Results for crystals that contain aluminium: transverse speed of sound, minimum optical phonon frequency, Poisson's ratio and Young's modulus

For 15 crystals that contain aluminium, the table gives the transverse speed of sound, minimum optical phonon frequency, Poisson's ratio and Young's modulus calculated with PET-OMat-S in UPET.

| crystal | structure | transverse speed of sound (km/s) | min. optical phonon at Γ (cm⁻¹) | Poisson's ratio | Young's modulus (GPa) |
|---|---|---|---|---|---|
| Al2NiAg | P-6m2 | 2.52 | 68.72 | 0.32 | 104.69 |
| AlNi4 | I4/m | 3.19 | 186.92 | 0.31 | 208.66 |
| AlCu7Ag8 | P3m1 | 1.86 | 15.95 | 0.36 | 85.86 |
| AlB3Bi2As2 | Cm | 2.63 | 49.21 | 0.25 | 113.79 |
| HfTi3Al2C2 | P3m1 | 4.26 | 74.84 | 0.19 | 244.65 |
| TaAlCoIr | P4mm | 2.62 | 114.33 | 0.31 | 245.66 |
| Nb2Al3Ni | P6_3/mmc | 4.23 | 130.64 | 0.21 | 260.94 |
| Al4Co2CuRu | I4/mmm | 3.69 | 136.69 | 0.27 | 224.71 |
| HfTi3AlN3 | P-3m1 | 4.30 | 56.01 | 0.23 | 306.87 |
| AlCuRu2 | Heusler | 2.87 | 137.11 | 0.33 | 200.29 |
| LaAl2BiO6 | P4/mmm | 4.01 | −132.68 | 0.24 | 299.70 |
| TiAlCoRh | Pmmm | 2.99 | 160.09 | 0.33 | 173.40 |
| ThAl2Au2 | P4/nmm | 2.10 | 57.91 | 0.31 | 128.39 |
| Zn4Al5Au | Cm | 1.75 | 50.48 | 0.38 | 47.33 |
| Al3PtRu2 | Cmmm | 3.32 | 105.93 | 0.27 | 269.12 |

With 186.92 cm⁻¹, AlNi4 has the highest minimum optical phonon frequency listed, while LaAl2BiO6 has the lowest at −132.68 cm⁻¹. Across the table, knowing the transverse speed of sound of a crystal says little about its minimum optical phonon frequency. Minimum optical phonon frequency averages 137.04 cm⁻¹ among the 3 crystals that contain cobalt and 66.75 cm⁻¹ among the others.

In the phonon table, negative frequencies stand for imaginary ones, which indicates that the structure is not stable in this form.